Here we compare mean nearest-neighbour distance, formation energy and density for 13 crystals that contain oxygen. The values come from calculations with MACE-MPA-0, run in MACE. Mean atomic mass needs no calculation. The formula alone gives it.

| crystal | structure | mean atomic mass (u) | mean nearest-neighbour distance (Å) | formation energy (eV/atom) | density (g/cm³) |
|---|---|---|---|---|---|
| HfSi2SnO8 | I-4m2 | 40.1 | 1.72 | −2.790 | 6.06 |
| BaSeO4 | F-43m | 46.7 | 1.92 | −1.651 | 4.15 |
| BaCaTi2O6 | Pm | 36.9 | 2.03 | −3.223 | 4.83 |
| Ba2RuBO6 | Fm-3m | 48.3 | 2.04 | −1.674 | 6.75 |
| NdGaO3 | R-3c | 52.4 | 2.07 | −2.778 | 7.35 |
| KLi6BiO6 | R-3m | 27.6 | 2.07 | −1.806 | 4.05 |
| Zr2HfGe3O9 | P-3m1 | 48.2 | 2.10 | −2.322 | 5.41 |
| Sr2CuTeO6 | Fm-3m | 46.2 | 2.14 | −1.937 | 5.90 |
| BaCa2Sn3O9 | P4/mmm | 47.8 | 2.21 | −2.264 | 5.74 |
| Ba2CuBrO2 | R-3m | 75.0 | 2.36 | −2.174 | 4.58 |
| Ti4In2SiO | P-3m1 | 58.1 | 2.46 | −0.787 | 5.98 |
| YTlSeO | Pmm2 | 97.1 | 2.50 | −1.716 | 5.37 |
| Pb3SeO2 | I4/mmm | 122.1 | 2.54 | −0.735 | 8.92 |

There is a tendency here. Crystals with a higher mean atomic mass mostly show a larger mean nearest-neighbour distance too. Ba2RuBO6 goes against this. Its mean atomic mass is higher than that of Sr2CuTeO6, 48.3 u against 46.2 u. Yet its mean nearest-neighbour distance is smaller: 2.04 Å against 2.14 Å. Mean nearest-neighbour distance spans from 1.72 Å for HfSi2SnO8 to 2.54 Å for Pb3SeO2. So Pb3SeO2 has the largest mean nearest-neighbour distance and HfSi2SnO8 the smallest mean nearest-neighbour distance.